**Worked example: mean nearest-neighbour distance, formation energy and band gap of crystals that contain silicon**

Consider 7 crystals that contain silicon. For each of them, mean nearest-neighbour distance, formation energy and band gap were calculated with PBE+D3(BJ), using Quantum ESPRESSO 7.5, and the results are collected in the table.

\begin{tabular}{lrrrr}
\hline
crystal & structure & mean nearest-neighbour distance (Å) & formation energy (eV/atom) & band gap (eV) \\
\hline
CdSi2SnO7 & C2 & 1.7244 & -2.2180 & 2.8 \\
CdSi2PbO7 & C2 & 1.7379 & -1.9811 & 1.3 \\
SiS2 & Ibam & 2.1414 & -0.7449 & 2.6 \\
SiPbCl6 & P312 & 2.3190 & -1.1622 & 3.4 \\
SiPI & Ima2 & 2.3396 & 0.0145 & 0.2 \\
SiS2 & P6\_3/mmc & 2.3561 & -0.2685 & 0.0 \\
CaSi2Ge2 & P-3m1 & 2.5838 & -0.1505 & 0.0 \\
\hline
\end{tabular}

Formation energy and mean nearest-neighbour distance tend to move together here, a higher formation energy mostly coming with a larger mean nearest-neighbour distance. Against the tendency, SiS2 (Ibam) combines a higher formation energy than SiPbCl6 (−0.7449 eV/atom against −1.1622 eV/atom) with a mean nearest-neighbour distance that is smaller (2.1414 Å against 2.3190 Å). The mean nearest-neighbour distance ranges from 1.7244 Å for CdSi2SnO7 up to 2.5838 Å for CaSi2Ge2.